### Calculated values for crystals of three elements: band gaps

Here we turn to 9 crystals of three elements. Their band gaps, as listed in the table, come from calculations with r2SCAN performed in GPAW. The structures used here are those obtained from a preceding relaxation with PBEsol. The column for mean atomic mass stands apart from the others, being derived from the formula rather than calculated.

| crystal | structure | band gap (eV) | mean atomic mass (u) |
|---|---|---|---|
| TaSbO5 | I4mm | 2.48 | 54.67 |
| TaWMo2 | Cmm2 | 0.00 | 139.17 |
| NiPtGe2 | P2_1/m | 0.00 | 99.76 |
| CdZnS2 | P4/mmm | 0.00 | 60.48 |
| MgPbN2 | R-3m | 0.57 | 64.88 |
| TiSiGe | C2/c | 0.00 | 49.53 |
| RbLaS2 | R-3m | 2.97 | 72.12 |
| Nb2SnO6 | R3 | 2.46 | 44.50 |
| Ca3SbAs | Pm-3m | 1.00 | 63.38 |

Across these crystals, mean atomic mass and band gap appear to vary independently of one another.